We calculated the Debye temperature and bulk modulus of 10 crystals that contain silicon. The method was SevenNet-l3i5, and the program was SevenNet. The mean atomic mass is given for reference. It is obtained from the formula, not from the calculations.

```
crystal,mean atomic mass (u),elastic Debye temperature (K),bulk modulus (GPa)
MgZnSi2O6 (P2/m),24.18,519.3,157.10
Mg2SiGeO6 (Cm),24.53,639.9,113.94
Sc2SiGeO7 (Cm),27.51,578.9,147.17
SnSiO4 (P2),35.13,285.2,23.29
LuNbSi2O8 (I-4m2),37.67,598.0,214.61
LuYSi2O7 (C2/c),39.28,497.8,145.58
Ti3Co3Si2Ge (P-62m),49.91,460.6,155.68
FeRhSi (P-62m),62.28,345.1,163.29
Sr6SiGeO2 (P4/mmm),65.84,263.0,38.72
Si2Sn3C (I-4m2),70.72,260.4,63.43
```

In this table, the Debye temperature mostly falls as the mean atomic mass rises. A few crystals may depart from this. An example against the trend is LuNbSi2O8. Its mean atomic mass of 37.67 u exceeds the 24.18 u of MgZnSi2O6. Its Debye temperature of 598.0 K is nonetheless higher than that of MgZnSi2O6, which is 519.3 K.